This screening covered 11 crystals of two elements. Their elastic constant C11, elastic constant C44, elastic constant C12 and Young's modulus were computed with PET-OMat-S+D3(BJ) in UPET 0.3.1 and are collected in the table.

| crystal | structure | C11 (GPa) | C44 (GPa) | C12 (GPa) | Young's modulus (GPa) |
|---|---|---|---|---|---|
| Si3N4 | P6_3/m | 408.4 | 94.5 | 184 | 303.7 |
| ZnO | zinc blende | 161.4 | 61.1 | 122 | 106.5 |
| InP | wurtzite | 107.6 | 26.3 | 48 | 80.2 |
| BeTe2 | Pa-3 | 88.2 | 46.3 | 45 | 86.0 |
| BaS | rock salt | 100.8 | 17.2 | 15 | 63.1 |
| PF5 | I4/m | 15.5 | 14.4 | 12 | 33.6 |
| BaSe | rock salt | 90.8 | 14.4 | 12 | 55.0 |
| BaTe | rock salt | 77.0 | 10.1 | 8 | 43.1 |
| SnBr4 | P-43m | 6.4 | 3.4 | 6 | 3.6 |
| SnI4 | P-43m | 9.7 | 5.1 | 2 | 10.2 |
| GaF3 | R-3c | 88.3 | 60.9 | -14 | 96.1 |

On the whole, the higher the elastic constant C44, the higher the Young's modulus. PF5 goes against the trend when set beside BaTe. Its elastic constant C44 is higher, 14.4 GPa against 10.1 GPa, while its Young's modulus is lower, 33.6 GPa against 43.1 GPa.